**Calculated elastic constant C33, elastic constant C12 and elastic constant C13 of crystals of two elements**

For 8 crystals of two elements, the elastic constant C33, elastic constant C12 and elastic constant C13 were computed with SevenNet-0, using SevenNet. The results are given in the table.

| crystal | structure | C33 (GPa) | C12 (GPa) | C13 (GPa) |
|---|---|---|---|---|
| Ta8C5 | R-3m | 402.08 | 200.1 | 223.9 |
| TaPd | P4/nmm | 266.45 | 223.8 | 180.2 |
| Nb2Mn | P-3m1 | 239.67 | 124.8 | 137.7 |
| HfO2 | P4_2/nmc | 217.77 | 223.9 | 49.1 |
| NbAs | I4_1md | 147.62 | 160.9 | 108.0 |
| PdSi2 | I4/mcm | 141.62 | 172.6 | 67.4 |
| Ta5P6 | P6_3/mcm | 128.55 | 125.6 | 114.6 |
| PtPb2 | P31m | 31.12 | 35.2 | 22.8 |

Crystals with a higher elastic constant C33 mostly have a higher elastic constant C13 as well, though this is a tendency and not a strict rule. HfO2 and Ta5P6 go against this trend. HfO2 has the higher elastic constant C33 of the two (217.77 GPa against 128.55 GPa), yet its elastic constant C13 (49.1 GPa) is lower than that of Ta5P6 (114.6 GPa). The mean elastic constant C33 is 265.69 GPa for the 3 crystals that contain tantalum and 155.56 GPa for all others.